Listed here are 7 sheets that contain gallium with their band gap, effective electron mass and energy above the bulk, all calculated with r2SCAN+D3(BJ) using VASP.

```
crystal,form,band gap (eV),electron mass (mₑ),energy above the bulk (J/m²)
GaInS2,single layer,2.442,0.230,0.3
Ga4SeS3,2 layers,2.373,0.239,0.3
GaInSe2,single layer,2.021,0.171,0.3
Ga4Se3S,single layer,2.551,0.277,0.3
Ga3InSe4,single layer,2.255,0.177,0.3
GaIn3Se4,single layer,1.985,0.193,0.3
Ga3In3TeSe5,single layer,2.061,0.203,0.3
```

There is a general tendency for a larger band gap to be accompanied by a larger effective electron mass. One departure from the tendency involves GaInS2 and Ga4SeS3. Although GaInS2 has the larger band gap of the two, at 2.442 eV against 2.373 eV, its effective electron mass of 0.230 mₑ is smaller than the 0.239 mₑ of Ga4SeS3. At 0.277 mₑ, the effective electron mass of Ga4Se3S is the largest in the table. The effective electron mass of GaInSe2, at 0.171 mₑ, is the smallest.